Point defects in crystals that contain germanium: distance to the site's neighbours and change in volume per atom

The table below lists the distance to the site's neighbours and change in volume per atom of 18 point defects in crystals that contain germanium, all calculated with SevenNet-l3i5 in SevenNet.

<table>
<tr><th>crystal</th><th>crystal structure</th><th>defect</th><th>mean distance to neighbours (Å)</th><th>change in volume (%)</th></tr>
<tr><td>GeSn</td><td>P3m1</td><td>Mn-doped, cell of 32 atoms</td><td>2.49</td><td>−1.55</td></tr>
<tr><td>Si5GeC6</td><td>P3m1</td><td>N-doped, cell of 48 atoms</td><td>1.96</td><td>−0.21</td></tr>
<tr><td>Fe3Ge</td><td>P6_3/mmc</td><td>Ni-doped, cell of 24 atoms</td><td>2.58</td><td>−0.16</td></tr>
<tr><td>Ti2Si3Ge</td><td>C222_1</td><td>Al-doped, cell of 24 atoms</td><td>2.86</td><td>0.13</td></tr>
<tr><td>FeNi4Ir2Ge</td><td>Pmmm</td><td>6.25% Cu, −0.5% biaxial strain in the (100) plane</td><td>2.60</td><td>0.17</td></tr>
<tr><td>SiGe3</td><td>Pmm2</td><td>Sb-doped, −3% biaxial strain in the (100) plane, cell of 64 atoms</td><td>2.59</td><td>0.42</td></tr>
<tr><td>Co3RuSi3Ge</td><td>R3</td><td>Pt-doped, cell of 32 atoms</td><td>2.65</td><td>0.65</td></tr>
<tr><td>Ge4Te3Se</td><td>Pm</td><td>Sb-doped, cell of 32 atoms</td><td>2.76</td><td>1.11</td></tr>
<tr><td>Ti5Ge3</td><td>P6_3/mcm</td><td>Zr-doped, cell of 32 atoms</td><td>3.09</td><td>1.16</td></tr>
<tr><td>BeCdGe2As4</td><td>I-4</td><td>Sb-doped, cell of 40 atoms</td><td>2.67</td><td>1.19</td></tr>
<tr><td>Ge</td><td>I4_1/amd</td><td>12.5% As, +0.5% biaxial strain in the (001) plane</td><td>2.55</td><td>1.61</td></tr>
<tr><td>Si4Ge</td><td>R-3m</td><td>4.17% Mg</td><td>2.58</td><td>2.21</td></tr>
<tr><td>GeNi2O4</td><td>spinel</td><td>Cl-doped, cell of 56 atoms</td><td>2.26</td><td>2.32</td></tr>
<tr><td>Cd2GeSnO6</td><td>R3</td><td>Sb-doped, cell of 40 atoms</td><td>2.02</td><td>2.42</td></tr>
<tr><td>GeSnO4</td><td>I4_1/a</td><td>25% In</td><td>2.12</td><td>3.10</td></tr>
<tr><td>Si3Ge3N8</td><td>Pm</td><td>Bi-doped, cell of 28 atoms</td><td>2.12</td><td>3.18</td></tr>
<tr><td>Ge2SiN4</td><td>I-42d</td><td>Sb-doped, cell of 28 atoms</td><td>2.07</td><td>3.26</td></tr>
<tr><td>Si4Ge3Sn</td><td>Pm</td><td>16.7% Bi</td><td>2.71</td><td>4.70</td></tr>
</table>

The largest change in volume per atom in the table belongs to Si4Ge3Sn with 16.7% Bi (4.70 %). The smallest belongs to Mn-doped GeSn (−1.55 %). There is no obvious tendency linking change in volume per atom and distance to the site's neighbours among these crystals. Among the crystals, 3 contain oxygen. Their change in volume per atom averages 2.61 %, and that of the other crystals averages 1.19 %.